The following table gives the lattice thermal conductivities at 300 K of 12 crystals that contain aluminium. The values are results of PET-OMAD-S calculations carried out in UPET. The mean atomic mass is fixed by the composition and is not an outcome of the calculations.

| crystal | structure | lattice thermal conductivity at 300 K (W/(m K)) | mean atomic mass (u) |
|---|---|---|---|
| AlGaSbAs | R3m | 21 | 73.3 |
| Al2GaAs3 | Imm2 | 35 | 58.1 |
| AlAs | wurtzite | 57 | 51.0 |
| AlInP2 | Pmn2_1 | 25 | 50.9 |
| AlGa3P4 | I-42m | 50 | 45.0 |
| Al4As3N | I-42m | 28 | 43.3 |
| LaAlO3 | R-3c | 6 | 42.8 |
| GaAlP2 | R3m | 45 | 39.7 |
| AlGa4N5 | I-4m2 | 98 | 37.6 |
| Sc2Al2InN5 | C2/m | 8 | 32.9 |
| ScAl3N4 | P3m1 | 92 | 22.7 |
| NaAlO2 | R-3m | 18 | 20.5 |

No crystal in the table exceeds AlGa4N5 in lattice thermal conductivity at 300 K (98 W/(m K)), and none falls below LaAlO3 (6 W/(m K)). Ordering the crystals by lattice thermal conductivity at 300 K does not bring the mean atomic mass into any recognisable order.